Below are density, bulk modulus and Poisson's ratio of 14 crystals that contain bromine. None of the values is measured. They were computed in UPET with PET-OMAD-S.

```json
[
  {"crystal": "Na4IBr3 (Pm-3m)", "density (g/cm³)": 3.4, "bulk modulus (GPa)": 19.66, "Poisson's ratio": 0.261},
  {"crystal": "CsKIBr (P4mm)", "density (g/cm³)": 3.4, "bulk modulus (GPa)": 10.20, "Poisson's ratio": 0.262},
  {"crystal": "K4Br3Cl (Pm-3m)", "density (g/cm³)": 2.6, "bulk modulus (GPa)": 15.82, "Poisson's ratio": 0.276},
  {"crystal": "K3BrCl2 (I4/mmm)", "density (g/cm³)": 2.3, "bulk modulus (GPa)": 16.75, "Poisson's ratio": 0.276},
  {"crystal": "Rb2BrCl (P4/mmm)", "density (g/cm³)": 3.2, "bulk modulus (GPa)": 14.78, "Poisson's ratio": 0.280},
  {"crystal": "K5Br2Cl3 (R-3m)", "density (g/cm³)": 2.4, "bulk modulus (GPa)": 17.69, "Poisson's ratio": 0.286},
  {"crystal": "Cs3RbBr4 (Pm-3m)", "density (g/cm³)": 3.7, "bulk modulus (GPa)": 12.45, "Poisson's ratio": 0.296},
  {"crystal": "CsHgIBr2 (P4/mmm)", "density (g/cm³)": 5.7, "bulk modulus (GPa)": 25.26, "Poisson's ratio": 0.309},
  {"crystal": "BaBrF (P4/nmm)", "density (g/cm³)": 5.3, "bulk modulus (GPa)": 39.72, "Poisson's ratio": 0.310},
  {"crystal": "Na3AgBr4 (Pm-3m)", "density (g/cm³)": 4.1, "bulk modulus (GPa)": 29.77, "Poisson's ratio": 0.312},
  {"crystal": "Mg6As2PBr3 (R32)", "density (g/cm³)": 3.1, "bulk modulus (GPa)": 43.77, "Poisson's ratio": 0.347},
  {"crystal": "RbHgBr3 (cubic perovskite)", "density (g/cm³)": 5.2, "bulk modulus (GPa)": 27.35, "Poisson's ratio": 0.351},
  {"crystal": "Cu2IBr (P-4m2)", "density (g/cm³)": 5.8, "bulk modulus (GPa)": 51.22, "Poisson's ratio": 0.372},
  {"crystal": "Ag3BrCl2 (I4/mmm)", "density (g/cm³)": 6.2, "bulk modulus (GPa)": 53.97, "Poisson's ratio": 0.425}
]
```

- Sorting by Poisson's ratio roughly sorts by bulk modulus too. The crystals with a higher Poisson's ratio mostly show a higher bulk modulus.
- The trend fails for Cs3RbBr4 and Na4IBr3. By Poisson's ratio, Cs3RbBr4 is ahead: 0.296 against 0.261. By bulk modulus, the result is lower for Cs3RbBr4: 12.45 GPa against 19.66 GPa.
- Of the crystals listed, 4 contain potassium. On average, their bulk modulus is 15.12 GPa. For the others it is 31.80 GPa.
- For bulk modulus, Ag3BrCl2 leads with 53.97 GPa. CsKIBr comes last with 10.20 GPa.